We consider here 13 crystals of space group Cmmm that contain oxygen, whose mean nearest-neighbour distance and density were computed with MACE-MPA-0 in MACE and are listed in the table that follows. The column giving the mean atomic mass is derived from the formula, not from the calculations.

| crystal | mean atomic mass (u) | mean nearest-neighbour distance (Å) | density (g/cm³) |
|---|---|---|---|
| ZrGeO4 | 37.98 | 1.958 | 5.468 |
| TiSiGe2O8 | 29.10 | 1.854 | 5.109 |
| TaNiO4 | 50.61 | 1.984 | 7.295 |
| ZnPt3O6 | 74.66 | 2.035 | 10.678 |
| Bi4TeSO4 | 105.96 | 2.535 | 9.153 |
| ZrHf2GeO8 | 54.07 | 2.007 | 7.421 |
| TiGeO4 | 30.75 | 1.931 | 5.000 |
| HfGeO4 | 52.52 | 1.952 | 7.790 |
| Sr3HfNb2O9 | 51.41 | 2.214 | 6.173 |
| Na5In3O4 | 43.62 | 2.268 | 4.143 |
| HgPt3O6 | 88.18 | 2.061 | 11.778 |
| Te2SO9 | 35.94 | 1.793 | 4.438 |
| ZrHf2VO8 | 52.26 | 2.034 | 7.029 |

The mean nearest-neighbour distance is largest for Bi4TeSO4, with 2.535 Å, and smallest for Te2SO9, with 1.793 Å. Taken as a whole, the table shows the mean atomic mass increasing with the mean nearest-neighbour distance, albeit not in every case. Compare Na5In3O4 with ZrHf2GeO8. With 2.268 Å against 2.007 Å, Na5In3O4 has a larger mean nearest-neighbour distance, yet its mean atomic mass of 43.62 u is lower than the 54.07 u of ZrHf2GeO8. No monotonic trend in mean nearest-neighbour distance is seen in the series TiGeO4 1.931 Å, ZrGeO4 1.958 Å, HfGeO4 1.952 Å, although only one element changes, moving down its group. Although the mean nearest-neighbour distance of HgPt3O6, 2.061 Å, is close to that of ZrHf2VO8, 2.034 Å, their mean atomic masses differ markedly, at 88.18 u and 52.26 u.